Below are mean nearest-neighbour distance and formation energy of 12 crystals of space group Pc, calculated with r2SCAN using VASP.

```
crystal,mean nearest-neighbour distance (Å),formation energy (eV/atom)
HfTiO4,1.92,-3.632
Zn2GeSnN4,1.93,-0.242
Zn2SiGeP4,2.28,-0.335
CdCu2SnSe2S2,2.38,-0.490
MgAs3P,2.40,-0.311
Ga2Cu2Te3S,2.44,-0.403
SnSeS,2.46,-0.400
HfSnS4,2.54,-0.967
TaNbAsP,2.56,-0.872
HfTiSe4,2.57,-1.204
Ti2SiGe3,2.58,-0.416
In4Sb2AsP,2.65,-0.266
```

The mean nearest-neighbour distance is largest for In4Sb2AsP and smallest for HfTiO4, at 2.65 Å and 1.92 Å respectively. Formation energy does not follow mean nearest-neighbour distance in any clear way here.